This table covers 14 crystals that contain aluminium. Their mean nearest-neighbour distance and density were calculated with SevenNet-0 using SevenNet. The mean atomic mass is not a calculated result. It follows from the chemical formula.

\begin{tabular}{lrrr}
\hline
crystal & mean nearest-neighbour distance (Å) & mean atomic mass (u) & density (g/cm³) \\
\hline
AlSbO4 (P3\_121) & 1.7884 & 35 & 3.6 \\
Al4SbAs3 (R3m) & 2.4905 & 57 & 3.8 \\
AlInAsP (P3m1) & 2.4940 & 62 & 4.1 \\
Al3CoPtRh (P4mm) & 2.5565 & 73 & 9.1 \\
ScAlMgO4 (R3m) & 1.9449 & 23 & 3.4 \\
Al4Co3Ru (P4/mmm) & 2.4928 & 48 & 6.6 \\
Rb2Al2Sb2O7 (P-3m1) & 2.0037 & 45 & 3.9 \\
Al3Cu5 (P2/m) & 2.5659 & 50 & 6.5 \\
AlGaInN3 (P3m1) & 1.9650 & 42 & 5.5 \\
LiAlF4 (P-43m) & 1.7464 & 18 & 2.4 \\
Al2AsN (P-4m2) & 2.0804 & 36 & 3.7 \\
Al2CoIr (P4/mmm) & 2.5238 & 76 & 10.0 \\
Sc7AlN8 (C2/m) & 2.2026 & 28 & 4.2 \\
CsLaAl2Ge2 (Pmm2) & 2.8224 & 79 & 4.8 \\
\hline
\end{tabular}

Crystals with a larger mean nearest-neighbour distance tend to have a higher density as well. Against the trend, Al4SbAs3 combines a larger mean nearest-neighbour distance than AlGaInN3 (2.4905 Å versus 1.9650 Å) with a lower density (3.8 g/cm³ versus 5.5 g/cm³).